I ran HSE06 calculations in the unnamed code for 14 crystals that contain magnesium, and the table gives their minimum direct gaps. For the structures, I used the result of a relaxation with PBEsol done before these runs. The mean atomic mass is fixed by the formula of each crystal, so it is not an output of the calculations.

```
crystal,structure,mean atomic mass (u),minimum direct gap (eV)
MgZn4Cd3O8,Cm,46.9,2.041
MgGeN2,P3m1,31.2,1.448
Mg2Zn5Te6S,R3m,83.8,1.672
MgTiO3,R3c,24.0,5.348
Mg5Cd2O7,C2/m,32.7,4.061
MgZn4Se4S,R3m,63.4,2.613
MgTe3,P-42_1m,101.8,1.183
RbMgF3,cubic perovskite,33.4,9.731
Mg2CdHg3O6,R3,71.6,0.726
Mg2ZrTiO6,P4/mmm,28.4,2.488
MgGePN,P3m1,35.5,2.809
MgO,wurtzite,20.2,5.091
MgTiO3,R-3,24.0,5.340
Mg5CdO6,Cm,27.5,3.911
```

The minimum direct gap and the mean atomic mass tend to move in opposite directions in this set. MgZn4Se4S does not follow this: its minimum direct gap is larger than that of MgGeN2 (2.613 eV against 1.448 eV), yet its mean atomic mass is higher (63.4 u against 31.2 u). The minimum direct gap is largest for RbMgF3 (9.731 eV) and smallest for Mg2CdHg3O6 (0.726 eV).